Results for crystals of space group Imm2: bulk modulus and transverse speed of sound

Below are bulk modulus and transverse speed of sound for 9 crystals of space group Imm2, as obtained from calculations with PBEsol in VASP 6.6.1.

```
crystal    bulk modulus (GPa)  transverse speed of sound (km/s)
B3AsP2                    160                              6.26
AlGa4AsP4                  82                              3.50
Ga3AsN2                   127                              3.43
AlGaInP3                   79                              3.31
AlNiCu                    165                              2.72
Zn3TeSeS                   63                              2.33
ZnCd2Se3                   56                              1.84
In2S3                      24                              1.74
Hg3SeS2                    57                              1.40
```

Where the bulk modulus is higher, the transverse speed of sound is usually higher too. AlNiCu and AlGa4AsP4 do not follow this tendency. AlNiCu has the higher bulk modulus (165 GPa against 82 GPa), but its transverse speed of sound is lower (2.72 km/s against 3.50 km/s). Averaged over the 3 entries that contain arsenic, the transverse speed of sound is 4.40 km/s, compared with 2.22 km/s for the rest. The transverse speed of sound ranges from 1.40 km/s for Hg3SeS2 to 6.26 km/s for B3AsP2.